The table below gives the band gap, density and formation energy of 19 crystals that contain oxygen, calculated with revPBE in SIESTA.

| crystal | band gap (eV) | density (g/cm³) | formation energy (eV/atom) |
|---|---|---|---|
| SiO2 (fluorite) | 1.4 | 4.05 | -1.3386 |
| Na2CuSbO4 (P-6m2) | 0.0 | 4.07 | -0.9239 |
| MgTi2O4 (Cmcm) | 0.0 | 4.28 | -2.7372 |
| Ti3NbO8 (P2/m) | 0.0 | 4.51 | -2.8301 |
| NaInO (P4/mmm) | 0.0 | 4.60 | -0.9220 |
| ZrSiO4 (Cmmm) | 1.3 | 4.74 | -2.6514 |
| Sr2ZrTiO6 (P4/mmm) | 2.3 | 5.01 | -3.1732 |
| Na2TaNbO6 (R3) | 2.6 | 5.49 | -2.5286 |
| Zr3SiO8 (R-3m) | 2.4 | 5.58 | -2.8488 |
| InCuO (Cmme) | 0.0 | 5.61 | -0.4210 |
| AlInO3 (cubic perovskite) | 0.0 | 6.02 | -1.7340 |
| LiTaO3 (R-3) | 4.5 | 6.57 | -2.6253 |
| LuAlO3 (P6_3/mmc) | 3.3 | 7.00 | -3.0979 |
| ZnCd4O5 (I4/m) | 0.0 | 7.46 | -1.0607 |
| ZrTi2Pb3O9 (Cmmm) | 2.1 | 7.79 | -2.2827 |
| BiFeO3 (cubic perovskite) | 0.0 | 8.67 | -0.9858 |
| Hf3TiO8 (I-42m) | 3.3 | 8.69 | -3.3426 |
| ZrHf3O8 (I-42m) | 4.4 | 8.99 | -3.4261 |
| HfO2 (Pbcn) | 4.6 | 9.21 | -3.3950 |

On balance, a higher formation energy goes with a smaller band gap in this set. LiTaO3 and Sr2ZrTiO6 illustrate an exception: the formation energy of LiTaO3 (-2.6253 eV/atom) is higher than that of Sr2ZrTiO6 (-3.1732 eV/atom), but the band gap of LiTaO3 (4.5 eV) is larger than that of Sr2ZrTiO6 (2.3 eV).

ZrSiO4 and LiTaO3 are practically level in formation energy, with -2.6514 eV/atom and -2.6253 eV/atom, yet their band gap differs clearly, being 1.3 eV for the former and 4.5 eV for the latter. At -0.4210 eV/atom, the formation energy of InCuO exceeds that of every other entry, and at -3.4261 eV/atom, the formation energy of ZrHf3O8 is below all the rest. It is usual for revPBE to give band gaps below the measured values.